**Mean nearest-neighbour distance and work function of films with (101) faces**

Below you find the mean nearest-neighbour distance and work function of 16 films with (101) faces. None of these values were measured. They were calculated with PBE in VASP.

```
crystal        crystal structure                    film  mean nearest-neighbour distance (Å)  work function (eV)
SrCa(101)                 P4/mmm                  13.4 Å                                3.975                2.68
Mg2Zn(101)                I4/mmm                   9.3 Å                                2.856                3.70
MgIn3Ag2(101)                  –  9 Å, Mg at the surface                                2.836                3.64
Ta2Ni(101)                I4/mcm                   5.7 Å                                2.539                4.16
Zr2Ni(101)                I4/mcm                   4.1 Å                                2.521                3.56
NiRu(101)                 P4/mmm                   8.5 Å                                2.499                5.13
Al2Cu(101)                I4/mcm                   3.8 Å                                2.488                4.44
LaRu2P2(101)              I4/mmm                  11.4 Å                                2.469                4.59
Ni2Pd(101)                I4/mmm                  10.3 Å                                2.462                4.66
CaCo2As2(101)             I4/mmm                   7.5 Å                                2.404                4.43
CaFe2AsP(101)                  –  7 Å, As at the surface                                2.357                4.59
EuCo2Si2(101)             I4/mmm                   3.6 Å                                2.353                4.70
CoNiSi4(101)              P4/mmm                  12.4 Å                                2.305                4.89
YCo2B2(101)               I4/mmm                  10.0 Å                                2.135                4.80
Ni2B(101)                 I4/mcm                   4.9 Å                                2.048                4.94
CuO(101)                       –  10 Å, O at the surface                                1.900                5.45
```

Which crystal has the largest mean nearest-neighbour distance? The answer is SrCa(101), with 3.975 Å. The smallest mean nearest-neighbour distance is found for CuO(101), with 1.900 Å. Now compare the mean nearest-neighbour distance with the work function. Crystals with a larger mean nearest-neighbour distance mostly have a smaller work function. This is a tendency, not a strict rule. Be careful with this trend. For NiRu(101), the mean nearest-neighbour distance is 2.499 Å and the work function is 5.13 eV. For CaFe2AsP(101), the mean nearest-neighbour distance is 2.357 Å and the work function is 4.59 eV. Here the larger mean nearest-neighbour distance comes with a work function that is larger.